Energy above the bulk, layer spacing, density of states near the Fermi level and work function across sheets that contain titanium

Here we give calculated energy above the bulk, layer spacing, density of states near the Fermi level and work function for 7 sheets that contain titanium. All values come from r2SCAN+D3(BJ) runs in VASP.

| crystal | form | energy above the bulk (J/m²) | layer spacing (Å) | DOS within 0.2 eV of the Fermi level (states/eV per atom) | work function (eV) |
|---|---|---|---|---|---|
| TiClO | 2 layers | 0.3 | 7.57 | 0.506 | 5.15 |
| TiSnSe3S | 2 layers | 0.3 | 6.12 | 0.181 | 6.03 |
| TiSeS | 2 layers | 0.4 | 5.93 | 0.195 | 5.57 |
| TiSe2 | 4 layers | 0.4 | 6.06 | 0.225 | 5.46 |
| Ti2PTe2 | 3 layers | 0.4 | 9.66 | 0.397 | 5.02 |
| TiTe2 | 5 layers | 0.5 | 6.61 | 0.412 | 4.97 |
| TiNbSe | 2 layers | 0.7 | 9.77 | 0.568 | 4.39 |

As the layer spacing rises, the work function mostly drops, though not in every case. Despite a layer spacing of 7.57 Å, larger than the 6.61 Å of TiTe2, TiClO has a work function of 5.15 eV, which is larger than the 4.97 eV of TiTe2. Of all entries, TiNbSe has the largest layer spacing, at 9.77 Å, and TiSeS the smallest, at 5.93 Å.